The following table lists 6 crystals of four elements together with their volume per atom, shear modulus and density, values that were obtained from r2SCAN calculations carried out in the unnamed code. The column of mean atomic masses stands apart from the rest, as these values follow from the formula rather than from the calculations. It should be kept in mind that such calculations do not establish whether every one of these crystals can be synthesised, and some are known only as hypothetical structures.

| crystal | volume per atom (Å³) | mean atomic mass (u) | shear modulus (GPa) | density (g/cm³) |
|---|---|---|---|---|
| AlGaIn2P4 (Cm) | 22.91 | 56.3 | 43.01 | 4.1 |
| Y2Sc3GaN6 (C2/m) | 12.21 | 38.9 | 109.27 | 5.3 |
| Ca2CrWO8 (I-4m2) | 14.34 | 37.0 | 30.73 | 4.3 |
| AlGaPN (P3m1) | 15.50 | 35.4 | 58.02 | 3.8 |
| Ca2MgTeO6 (Fm-3m) | 11.80 | 32.8 | 92.46 | 4.6 |
| Ca2ZrTiO6 (P4/mmm) | 12.66 | 31.5 | 100.59 | 4.1 |

Of all the crystals listed, Y2Sc3GaN6 shows the highest density (5.3 g/cm³), while the lowest density belongs to AlGaPN (3.8 g/cm³). Broadly speaking, the volume per atom falls as the density rises in this set, so that crystals with a higher density mostly show a smaller volume per atom. The comparison between AlGaIn2P4 and AlGaPN does not fit this picture. The density of AlGaIn2P4 is 4.1 g/cm³, higher than the 3.8 g/cm³ of AlGaPN, but the volume per atom of AlGaIn2P4 is larger, at 22.91 Å³ compared with 15.50 Å³. That AlGaIn2P4 is denser than AlGaPN even though its atoms occupy more room is explained by their greater average mass: 56.3 u for AlGaIn2P4, compared with 35.4 u for AlGaPN.